Here we compare 10 crystals that contain oxygen by their band gap and density. The values are not measured but calculated, with PBE+D3(BJ) in the unnamed plane-wave code. Unlike the other columns, the mean atomic mass was not calculated but taken from the formula.

```
crystal             structure  band gap (eV)  mean atomic mass (u)  density (g/cm³)
Li2O                    P-3m1            2.6                    10             1.78
Zn2H10C8O11                P1            2.6                    13             2.21
Al2O3                    C2/m            4.6                    20             3.58
TiO2                 I4_1/amd            2.1                    27             3.79
TiO2                     C2/m            2.7                    27             3.88
BaZrO3       cubic perovskite            3.2                    55             6.18
SnO                  litharge            0.0                    67             6.39
In2CdO4                spinel            1.0                    58             6.80
HfSiO4               I4_1/amd            5.4                    45             6.87
OsO2                CdI2 type            0.0                    74            10.89
```

The density ranges from 1.78 g/cm³ for Li2O to 10.89 g/cm³ for OsO2. By and large, mean atomic mass and density rise together in this table, with a higher mean atomic mass usually meaning a higher density. Not every pair fits, however. For SnO and HfSiO4 the mean atomic mass is 67 u and 45 u, and the density is 6.39 g/cm³ and 6.87 g/cm³, so the higher mean atomic mass here goes with the lower density. SnO falls below HfSiO4 in density despite its heavier atoms, because its volume per atom of 17.5 Å³ exceeds that of HfSiO4, 10.9 Å³, and density is the ratio of mean atomic mass to volume per atom.